Mean nearest-neighbour distance and band gap for crystals that contain iodine

We calculated the mean nearest-neighbour distance and band gap of 10 crystals that contain iodine with PBE+D3(BJ), using VASP 6.6.1, and the results are listed below. The mean atomic mass does not come out of the calculations but follows from the chemical formula.

| crystal | mean nearest-neighbour distance (Å) | mean atomic mass (u) | band gap (eV) |
|---|---|---|---|
| Bi4AsTe4I (C2/m) | 3.07 | 154.8 | 0.000 |
| CdHg3I8 (Pmm2) | 2.83 | 144.1 | 1.221 |
| ZnHgSbI (P3m1) | 2.72 | 128.7 | 0.000 |
| CuAuIBr (P3m1) | 2.69 | 116.8 | 0.153 |
| TaPI (P-6m2) | 2.66 | 112.9 | 0.000 |
| Sb2SeSI2 (Pmc2_1) | 2.76 | 101.4 | 1.300 |
| AlAuPI (R3m) | 2.63 | 95.5 | 0.000 |
| CuI (zinc blende) | 2.59 | 95.2 | 1.270 |
| AlGa2Pd3I2 (I-4m2) | 2.72 | 92.4 | 0.000 |
| SrZrC2I2 (Cm) | 2.27 | 76.1 | 0.000 |

On the whole, a larger mean nearest-neighbour distance goes with a higher mean atomic mass in this table. Expect some exceptions. Not every pair follows this. For AlGa2Pd3I2 the mean nearest-neighbour distance is 2.72 Å and the mean atomic mass is 92.4 u. For TaPI they are 2.66 Å and 112.9 u. So the larger mean nearest-neighbour distance here comes with the lower mean atomic mass. Likewise, Sb2SeSI2 and CuAuIBr do not follow the pattern. Although the mean nearest-neighbour distance of Sb2SeSI2 (2.76 Å) is larger than that of CuAuIBr (2.69 Å), the mean atomic mass of Sb2SeSI2 (101.4 u) is lower than that of CuAuIBr (116.8 u).